### Crystals that contain oxygen, calculated band gaps

For 15 crystals that contain oxygen, the band gaps were calculated with rVV10 using VASP. The results are given below. All structures were relaxed with PBEsol before these calculations. Unlike the other columns, the mean atomic mass follows directly from the formula.

```
crystal,structure,band gap (eV),mean atomic mass (u)
SnTeO5,Amm2,0.00,46.6
Cs3Rb5O4,Cm,0.24,74.2
SrCaRu2O6,I-42m,0.00,42.6
CO2,P6_222,6.23,14.7
YNbO4,P2/c,3.49,41.0
AlInSn4O2,P-6m2,0.00,81.1
WO2,P2_1/c,0.00,71.9
SrRuO3,I4/mcm,0.00,47.3
ZnCuSn2O6,R3,0.00,46.2
In2Si2O7,C2/m,2.84,36.2
TiWO4,Cmmm,0.00,49.3
CdCO3,R-3c,2.73,34.5
GeO2,P6_222,2.78,34.9
CsRb7O4,R3m,0.30,66.3
TiSiO4,P2/c,2.51,23.3
```

For the 3 crystals that contain tin, the mean band gap is 0.00 eV. For the remaining crystals it is 1.76 eV. Across the table, the mean atomic mass generally falls as the band gap rises. The tendency does not hold for CsRb7O4 and SrCaRu2O6. The band gap of CsRb7O4 is larger, 0.30 eV against 0.00 eV, but its mean atomic mass, 66.3 u, is higher than that of SrCaRu2O6, 42.6 u.